The table below lists the change in volume per atom, distance to the site's neighbours and density of states near the Fermi level of 7 point defects in crystals that contain aluminium. I calculated all values with PBE+D3 in CP2K.

| crystal | crystal structure | defect | change in volume (%) | mean distance to neighbours (Å) | DOS within 0.4 eV of the Fermi level (states/eV per atom) |
|---|---|---|---|---|---|
| SrAl2 | cubic Laves | 25% Ba | 2.16 | 3.4806 | 0.51 |
| CaAlSi | P-6m2 | Ge-doped, cell of 24 atoms | 0.47 | 2.4486 | 0.33 |
| AlCu3 | Pmmn | 25% Zn | −0.19 | 2.5764 | 0.30 |
| KNa3Al2In2 | P-4m2 | Pb-doped, cell of 32 atoms | 0.73 | 3.2660 | 0.24 |
| Al2PN | R-3m | 25% C | −0.31 | 2.0953 | 0.19 |
| AlInSbP | R3m | As-doped, cell of 28 atoms | 0.80 | 2.6241 | 0.10 |
| AlInSbAs | R3m | P-doped, cell of 28 atoms | −0.80 | 2.5317 | 0.07 |

In this table SrAl2 with 25% Ba has the largest change in volume per atom, 2.16 %, and P-doped AlInSbAs the smallest, −0.80 %. Crystals with a larger change in volume per atom mostly have a larger distance to the site's neighbours as well. One counterexample is Ge-doped CaAlSi compared with AlCu3 with 25% Zn. Its change in volume per atom is larger (0.47 % versus −0.19 %), while its distance to the site's neighbours is smaller (2.4486 Å versus 2.5764 Å).